**Calculated maximum gap near the Fermi level and maximum atomic spin moment of point defects in crystals that contain oxygen**

Below are 6 point defects in crystals that contain oxygen with their maximum gap near the Fermi level and maximum atomic spin moment, each calculated with LDA using SIESTA. The geometries rest on a prior relaxation with r2SCAN, a different method from the one used for the values.

```
crystal,crystal structure,defect,max. gap near the Fermi level (eV),max. spin moment of an atom (μB)
SrRuP2O8,C2/m,"Si-doped, cell of 36 atoms",1.0,1.48
Sc2TaNbO8,P2,"Nb interstitial, cell of 25 atoms",1.9,0.50
ScZn3GaO6,R3m,"Zn vacancy (site 3 of 3), cell of 32 atoms",1.9,0.43
Mg3ZnGe2O8,R-3m,"In-doped, cell of 28 atoms",2.1,0.18
HfTiO4,P2_12_12,"Ta-doped, cell of 24 atoms",2.8,0.27
BaWO4,I4_1/a,"V-doped, cell of 24 atoms",3.8,0.24
```

The table places Si-doped SrRuP2O8 at the top in maximum atomic spin moment with 1.48 μB and In-doped Mg3ZnGe2O8 at the bottom with 0.18 μB. The maximum atomic spin moment and the maximum gap near the Fermi level mostly run in opposite directions: a larger maximum atomic spin moment usually comes with a smaller maximum gap near the Fermi level. One exception involves Ta-doped HfTiO4 and In-doped Mg3ZnGe2O8. The maximum atomic spin moment of Ta-doped HfTiO4 (0.27 μB) exceeds that of In-doped Mg3ZnGe2O8 (0.18 μB), while its maximum gap near the Fermi level (2.8 eV) is larger than that of In-doped Mg3ZnGe2O8 (2.1 eV).